For this table we calculated the maximum shift of a host atom, density of states near the Fermi level and outward shift of the neighbours of 8 point defects in crystals that contain platinum, using PBEsol as implemented in VASP.

```
crystal	crystal structure	defect	max. shift of a host atom (Å)	DOS within 0.4 eV of the Fermi level (states/eV per atom)	mean outward shift of neighbours (Å)
PtIr	R-3m	Pt vacancy, cell of 31 atoms	0.1	1.268	-0.054
FePt3	Cu3Au type	Pt vacancy, cell of 31 atoms	0.1	1.021	-0.059
NaLiPt4	F-43m	Pt-on-Li antisite, cell of 24 atoms	0.0	0.565	-0.020
PtGe2	Pnnm	Pt-on-Ge antisite, cell of 24 atoms	0.3	0.412	0.105
PdPtSi	I-4m2	Pd-on-Si antisite, cell of 24 atoms	0.1	0.383	0.111
PtTeSe	P2_1/m	Pt-on-Se antisite, cell of 24 atoms	0.4	0.302	-0.037
PdPt3Si4	Pm	Si vacancy (site 2 of 4), cell of 31 atoms	0.2	0.229	-0.008
AlPt	P2_13	Al-on-Pt antisite, cell of 32 atoms	0.1	0.175	0.121
```

Looking at outward shift of the neighbours and density of states near the Fermi level side by side, most crystals with a larger outward shift of the neighbours show a lower density of states near the Fermi level. One exception is the Pt-on-Ge antisite in PtGe2. Its outward shift of the neighbours is larger than that of the Pt-on-Se antisite in PtTeSe (0.105 Å against -0.037 Å), yet its density of states near the Fermi level is higher (0.412 states/eV per atom against 0.302 states/eV per atom). A further case is the Pd-on-Si antisite in PdPtSi compared with the Si vacancy in PdPt3Si4. Here the Pd-on-Si antisite in PdPtSi has the larger outward shift of the neighbours, 0.111 Å against -0.008 Å, and still its density of states near the Fermi level (0.383 states/eV per atom) is higher than that of the Si vacancy in PdPt3Si4 (0.229 states/eV per atom).